**Calculated density of states near the Fermi level and Fermi velocity of elemental crystals**

This section turns to 16 elemental crystals, whose density of states near the Fermi level and Fermi velocity were computed with PBE as implemented in ABINIT and are listed in the table that follows. Before these calculations were carried out, the crystal structures had been relaxed with a different method, PBEsol.

```
crystal  structure  DOS within 0.2 eV of the Fermi level (states/eV per atom)  mean Fermi velocity (×10⁵ m/s)
Al             hcp                                                       0.41                            15.1
Bi             bcc                                                       0.64                            13.7
Ag        P6_3/mmc                                                       0.27                            13.6
Ag             hcp                                                       0.28                            13.2
W              bcc                                                       0.45                             8.2
Ru             fcc                                                       1.06                             7.0
Ir        P6_3/mmc                                                       1.01                             5.7
Tc             hcp                                                       0.97                             5.2
Zr             bcc                                                       1.64                             4.2
Co             hcp                                                       0.83                             3.8
Co             fcc                                                       1.13                             3.8
Fe             hcp                                                       1.19                             3.7
Ca             fcc                                                       1.29                             3.7
Ca             bcc                                                       1.55                             3.1
Ni             fcc                                                       1.61                             2.9
Ni             bcc                                                       1.65                             2.7
```

In most cases, a crystal whose density of states near the Fermi level is higher than that of another has the lower Fermi velocity of the two, though some pairs depart from this pattern. The comparison between Zr and Fe does not fit this picture. The density of states near the Fermi level of Zr is 1.64 states/eV per atom, higher than the 1.19 states/eV per atom of Fe, but the Fermi velocity of Zr is higher, at 4.2 ×10⁵ m/s compared with 3.7 ×10⁵ m/s. The highest density of states near the Fermi level in the table is found for Ni (bcc), namely 1.65 states/eV per atom, and the lowest for Ag (P6_3/mmc), namely 0.27 states/eV per atom.